# Films that contain phosphorus: surface energy and mean nearest-neighbour distance

Listed: surface energy and mean nearest-neighbour distance of 14 films that contain phosphorus, computed with CHGNet 0.3.0 in the chgnet package.

```
crystal           crystal structure    film  surface energy (J/m²)  mean nearest-neighbour distance (Å)
VCrP2(010)                     Imm2   7.9 Å                    1.5                                2.312
Nb2AsP(010)                    Imm2   3.4 Å                    1.4                                2.447
MoP(11-20)                  WC type   6.4 Å                    1.2                                2.433
RuP2(100)                      Pnnm  12.8 Å                    1.1                                2.230
CaCo2P2(100)                 I4/mmm   7.6 Å                    0.9                                2.300
MnRhP4(110)                    P2/m   7.3 Å                    0.6                                2.236
Al3AsP2(010)                   Imm2  11.7 Å                    0.5                                2.363
GdP(001)                  rock salt  17.0 Å                    0.5                                2.834
GaP(110)                zinc blende   9.6 Å                    0.4                                2.353
Al2BAsP2(100)                  Imm2   7.3 Å                    0.4                                2.102
Al2In2P3N(11-20)               P3m1   7.7 Å                    0.4                                2.285
GaInP2(11-20)                   R3m   8.0 Å                    0.2                                2.387
GaIn3P4(010)                     Cm   4.1 Å                    0.2                                2.402
In3AsP2(100)                   Imm2   8.4 Å                    0.2                                2.534
```

A close match in mean nearest-neighbour distance is found for VCrP2(010) and Al2In2P3N(11-20), at 2.312 Å and 2.285 Å. In surface energy they are clearly apart, at 1.5 J/m² and 0.4 J/m². Knowing the mean nearest-neighbour distance of a crystal here says little about its surface energy.